Calculated density of states near the Fermi level, maximum shift of a host atom and outward shift of the neighbours of point defects in crystals that contain aluminium

The table lists the density of states near the Fermi level, maximum shift of a host atom and outward shift of the neighbours of 11 point defects in crystals that contain aluminium, which we calculate with PBEsol in Quantum ESPRESSO.

| crystal | crystal structure | defect | DOS within 0.4 eV of the Fermi level (states/eV per atom) | max. shift of a host atom (Å) | mean outward shift of neighbours (Å) |
|---|---|---|---|---|---|
| Al2Au | antifluorite | Au vacancy, cell of 23 atoms | 0.31 | 0.112 | −0.1 |
| Al5Ni2 | P6_3/mmc | Al vacancy (next to 6 Al and 6 Ni), cell of 27 atoms | 0.36 | 0.188 | −0.1 |
| Ti3AlC | Pm-3m | C vacancy, cell of 39 atoms | 0.75 | 0.047 | 0.0 |
| NbAlCuRu | Pmmm | Cu-on-Nb antisite, cell of 32 atoms | 0.51 | 0.088 | 0.0 |
| Ti3Al5 | Pmmm | Ti vacancy (next to 10 Al and 2 Ti), cell of 31 atoms | 0.62 | 0.106 | 0.0 |
| Al3Ni2Cu | P4mm | Cu-on-Al antisite (next to 8 Al, 1 Cu and 5 Ni), cell of 24 atoms | 0.36 | 0.111 | 0.0 |
| Al2FeB6 | C2/m | B-on-Al antisite, cell of 27 atoms | 0.27 | 0.136 | 0.0 |
| Zr4Al2CN | P-3m1 | Al vacancy, cell of 31 atoms | 0.47 | 0.097 | 0.0 |
| Al4RhRu3 | Im-3m | Ru vacancy, cell of 31 atoms | 0.62 | 0.025 | 0.0 |
| Zr2AlC | P6_3/mmc | Zr-on-Al antisite, cell of 32 atoms | 0.48 | 0.090 | 0.0 |
| Ti2AlCu | Pmmm | Al-on-Cu antisite, cell of 32 atoms | 0.90 | 0.071 | 0.0 |

The density of states near the Fermi level ranges from 0.27 states/eV per atom for the B-on-Al antisite in Al2FeB6 to 0.90 states/eV per atom for the Al-on-Cu antisite in Ti2AlCu. We see maximum shift of a host atom and density of states near the Fermi level move in opposite directions in most rows: a crystal with a larger maximum shift of a host atom usually has a lower density of states near the Fermi level. The Ti vacancy in Ti3Al5 and the Zr-on-Al antisite in Zr2AlC go against this tendency: the Ti vacancy in Ti3Al5 has the larger maximum shift of a host atom (0.106 Å against 0.090 Å), yet its density of states near the Fermi level is higher, 0.62 states/eV per atom against 0.48 states/eV per atom. Among the crystals that contain titanium, 3 in all, the mean density of states near the Fermi level is 0.76 states/eV per atom. For the rest it is 0.42 states/eV per atom.